**Computed lattice parameter c and mean nearest-neighbour distance of crystals of space group C2**

This table collects calculated lattice parameter c and mean nearest-neighbour distance for 8 crystals of space group C2. The calculations used PBE+D3(BJ) and were carried out in SIESTA 5.4.2.

<table>
<tr><th>crystal</th><th>c (Å)</th><th>mean nearest-neighbour distance (Å)</th></tr>
<tr><td>Se2S</td><td>5.007</td><td>2.3200</td></tr>
<tr><td>Zn2BeHgTe4</td><td>6.091</td><td>2.6211</td></tr>
<tr><td>MgZn3Cd2O6</td><td>6.729</td><td>2.0238</td></tr>
<tr><td>ZnCdP2S6</td><td>6.765</td><td>2.1780</td></tr>
<tr><td>Se5S</td><td>7.016</td><td>2.4092</td></tr>
<tr><td>TeSe5</td><td>7.196</td><td>2.5511</td></tr>
<tr><td>In4AgAu3I4N4</td><td>7.833</td><td>2.3223</td></tr>
<tr><td>In4Ag3AuI4N4</td><td>7.946</td><td>2.3306</td></tr>
</table>

Knowing the lattice parameter c of a crystal here says little about its mean nearest-neighbour distance. In4Ag3AuI4N4 shows the largest lattice parameter c in the table (7.946 Å). The smallest lattice parameter c belongs to Se2S (5.007 Å).

These calculations do not establish that every crystal listed can be made. Some are known only on paper.